### Minimum direct gap, mean nearest-neighbour distance and formation energy of crystals that contain lead

Listed below are 13 crystals that contain lead with their minimum direct gap, mean nearest-neighbour distance and formation energy, as obtained from PBEsol calculations in VASP.

| crystal | structure | minimum direct gap (eV) | mean nearest-neighbour distance (Å) | formation energy (eV/atom) |
|---|---|---|---|---|
| SrTi2PbO6 | Imm2 | 2.156 | 2.02 | -2.8470 |
| CaTi2PbO6 | Amm2 | 2.630 | 1.98 | -2.8192 |
| Ba2ZrPbO6 | Fm-3m | 2.392 | 2.27 | -2.6018 |
| BaTiSnPbO6 | I-4 | 2.935 | 2.13 | -2.3747 |
| Lu2Pb2O7 | Fd-3m | 0.973 | 2.19 | -2.2083 |
| HfSnPb2O6 | P4/mmm | 2.438 | 2.21 | -2.0535 |
| CaLiNbPbO6 | F-43m | 2.090 | 2.15 | -2.0439 |
| Sn2PbO3 | P2_1/m | 1.548 | 2.20 | -1.3050 |
| Pb5Br8Cl2 | P4/n | 2.482 | 3.03 | -1.0725 |
| KPb2BiO6 | I-42m | 1.018 | 2.26 | -1.0725 |
| CdPbO2 | P2_1/m | 0.891 | 2.21 | -0.9547 |
| MgPbSe2 | R-3m | 0.819 | 2.84 | -0.8651 |
| SnPb2TeSe2 | I4mm | 0.229 | 3.01 | -0.4213 |

At the upper end of the range of minimum direct gap lies BaTiSnPbO6 with 2.935 eV. At the lower end lies SnPb2TeSe2 with 0.229 eV. For most crystals in the table, a larger minimum direct gap is accompanied by a lower formation energy. One deviation is found for Pb5Br8Cl2 and Lu2Pb2O7. The minimum direct gap is 2.482 eV for Pb5Br8Cl2 and 0.973 eV for Lu2Pb2O7, while the formation energy is -1.0725 eV/atom and -2.2083 eV/atom, so the formation energy of Pb5Br8Cl2 is higher despite its larger minimum direct gap. A mean minimum direct gap of 2.574 eV is obtained for the 3 crystals that contain titanium, compared with 1.488 eV for the others.